**Calculated maximum atomic spin moment and Fermi velocity of crystals of two elements**

Calculated with LAK in VASP, the maximum atomic spin moment and Fermi velocity of 12 crystals of two elements are collected in the table below. Relaxation of the crystal structures had been done beforehand with PBE.

```
crystal  structure  max. spin moment of an atom (μB)  mean Fermi velocity (×10⁵ m/s)
NiPt          R-3m                              1.10                           7.153
RuRe     CsCl type                              1.23                           4.799
TiCo     CsCl type                              1.52                           4.319
CoCu         P-3m1                              1.90                           6.265
CoPt          R-3m                              2.11                           4.696
CoPd         P-3m1                              2.12                           4.216
CoRu          Cmme                              2.16                           4.256
CoPt     CsCl type                              2.29                           4.664
FeSi      P6_3/mmc                              2.41                           4.357
FeNi          C2/m                              3.02                           3.843
TbTe     rock salt                              5.64                           2.149
TbS      rock salt                              5.67                           3.448
```

The maximum atomic spin moment and the Fermi velocity tend to move in opposite directions: crystals with a larger maximum atomic spin moment mostly show a lower Fermi velocity. With a maximum atomic spin moment of 2.41 μB, FeSi exceeds CoPd (2.12 μB) in this respect, yet the Fermi velocity of FeSi, 4.357 ×10⁵ m/s, is higher than that of CoPd, 4.216 ×10⁵ m/s. At 7.153 ×10⁵ m/s, the Fermi velocity of NiPt is the highest in the set. That of TbTe, 2.149 ×10⁵ m/s, is the lowest.